**Table of effective hole mass, band gap, density and maximum zone-centre phonon frequency without LO shift for crystals of space group R3c**

In this experiment the effective hole mass, band gap, density and maximum zone-centre phonon frequency without LO shift of 7 crystals of space group R3c were computed with PBEsol, and Quantum ESPRESSO 7.5 was used for all runs. The table collects the results.

```json
[
  {"crystal": "Au3AsS3", "hole mass (mₑ)": 0.742, "band gap (eV)": 1.1, "density (g/cm³)": 8.8, "max. phonon at Γ, no LO shift (cm⁻¹)": 366},
  {"crystal": "LiBiO3", "hole mass (mₑ)": 1.960, "band gap (eV)": 0.8, "density (g/cm³)": 7.5, "max. phonon at Γ, no LO shift (cm⁻¹)": 610},
  {"crystal": "LiTaSe3", "hole mass (mₑ)": 0.319, "band gap (eV)": 0.5, "density (g/cm³)": 6.6, "max. phonon at Γ, no LO shift (cm⁻¹)": 314},
  {"crystal": "NaTaS3", "hole mass (mₑ)": 0.804, "band gap (eV)": 0.8, "density (g/cm³)": 4.8, "max. phonon at Γ, no LO shift (cm⁻¹)": 475},
  {"crystal": "LiNbO3", "hole mass (mₑ)": 1.858, "band gap (eV)": 3.5, "density (g/cm³)": 4.7, "max. phonon at Γ, no LO shift (cm⁻¹)": 877},
  {"crystal": "AlInS3", "hole mass (mₑ)": 0.652, "band gap (eV)": 1.6, "density (g/cm³)": 4.1, "max. phonon at Γ, no LO shift (cm⁻¹)": 368},
  {"crystal": "NaNbS3", "hole mass (mₑ)": 0.812, "band gap (eV)": 0.7, "density (g/cm³)": 3.4, "max. phonon at Γ, no LO shift (cm⁻¹)": 460}
]
```

The density spans from 3.4 g/cm³ for NaNbS3 to 8.8 g/cm³ for Au3AsS3. The maximum zone-centre phonon frequency without LO shift and the density show no clear relation in this table. Au3AsS3 and AlInS3 sit almost level in maximum zone-centre phonon frequency without LO shift (366 cm⁻¹ and 368 cm⁻¹), while their density values, 8.8 g/cm³ and 4.1 g/cm³, are well apart.